Crystals that contain copper compared by bulk modulus and volume per atom

For a first look at crystals that contain copper, the table shows the bulk modulus and volume per atom of 15 of them, as calculated with PET-OMat-S in UPET 0.3.1. One column is different from the rest: the mean atomic mass follows from the formula and is not a calculated result.

```
crystal,structure,bulk modulus (GPa),volume per atom (Å³),mean atomic mass (u)
Li2Cu2SnS4,I-42m,44.2,20.008,43.10
CdCu2SiS4,Ama2,51.9,20.540,49.48
CoNi2Cu3P3,Amm2,166.2,11.792,51.10
Co5NiCu2,P2/m,182.9,11.079,60.06
Al6Co2NiCuPt2,Pmm2,160.8,13.075,66.01
Co3Ni2CuRh2,Fmm2,179.9,11.967,70.44
NiCu4Ag2,I4mm,126.0,13.341,75.52
NiCu5Sn2,Pm,116.0,14.111,76.73
Tl2CuAgSn4P8,C2,56.7,25.369,81.43
MgCuTe2,P3m1,39.9,29.738,85.76
ZnCu2SnTe3S,P1,49.7,26.918,90.76
TaCu2AgTe2S2,P2,30.1,25.963,91.90
CuPd3,Cmmm,160.8,14.537,95.70
CuPd2Rh3,P-62m,196.5,14.217,97.52
Cu3Pb,Pmmn,70.4,16.131,99.46
```

The bulk modulus runs from 30.1 GPa for TaCu2AgTe2S2 up to 196.5 GPa for CuPd2Rh3. The volume per atom and the bulk modulus tend to move in opposite directions: where the volume per atom is larger, the bulk modulus is mostly lower. The trend is not followed by CuPd2Rh3 and CoNi2Cu3P3. The volume per atom of CuPd2Rh3 is larger (14.217 Å³, against 11.792 Å³ for CoNi2Cu3P3), while the bulk modulus of CuPd2Rh3, at 196.5 GPa, is higher than the 166.2 GPa of CoNi2Cu3P3. For NiCu5Sn2, the volume per atom is 14.111 Å³ and the bulk modulus is 116.0 GPa. For CuPd2Rh3, the volume per atom is close at 14.217 Å³, but the bulk modulus is clearly different at 196.5 GPa. On average, the bulk modulus is 44.0 GPa for the 4 crystals that contain sulfur and 132.4 GPa for the remaining ones.